This table covers 8 crystals of space group Pm-3m that contain fluorine. It shows the lattice parameter a and band gap of each. The values were computed with PBE, using SIESTA.

```
crystal  a (Å)  band gap (eV)
Na4Br3F   5.83            4.2
Na4Cl3F   5.54            4.9
Na4BrF3   5.23            4.9
Na4ClF3   5.06            5.4
Na4H3F    4.80            3.8
Na4HF3    4.74            5.1
Na3LiF4   4.60            6.3
Mg3NF3    4.29            3.5
```

- Of all crystals here, Na3LiF4 has the largest band gap. Its value is 6.3 eV. The smallest band gap is that of Mg3NF3, at 3.5 eV.
- In this table, the lattice parameter a and the band gap show no clear relation.
- A similar lattice parameter a does not mean a similar band gap. Na4H3F and Na4HF3 show this. Their lattice parameters a are 4.80 Å and 4.74 Å, their band gaps 3.8 eV and 5.1 eV.